Calculated Young's modulus and density of crystals that contain niobium

For 9 crystals that contain niobium, UPET calculations at the PET-MAD-S 1.6 level give the Young's modulus and density shown below.

| crystal | structure | Young's modulus (GPa) | density (g/cm³) |
|---|---|---|---|
| Nb7V | I4/mmm | 40 | 8.2 |
| NbAl5 | P-3m1 | 56 | 3.8 |
| TaNbSb2 | Imm2 | 141 | 10.0 |
| Nb2AsN | Pc | 210 | 7.4 |
| ZrTaNb2N4 | R3m | 261 | 9.6 |
| NbP | NiAs type | 277 | 6.5 |
| NbV3N5 | Cm | 280 | 5.9 |
| Nb2Mo2P3C | P3m1 | 330 | 7.1 |
| TaNbN2 | P-3m1 | 447 | 11.8 |

Young's modulus ranges from 40 GPa for Nb7V to 447 GPa for TaNbN2. In this table, Young's modulus and density show no clear relation. For the 4 crystals that contain nitrogen, the mean Young's modulus comes to 300 GPa. The remaining crystals give 169 GPa.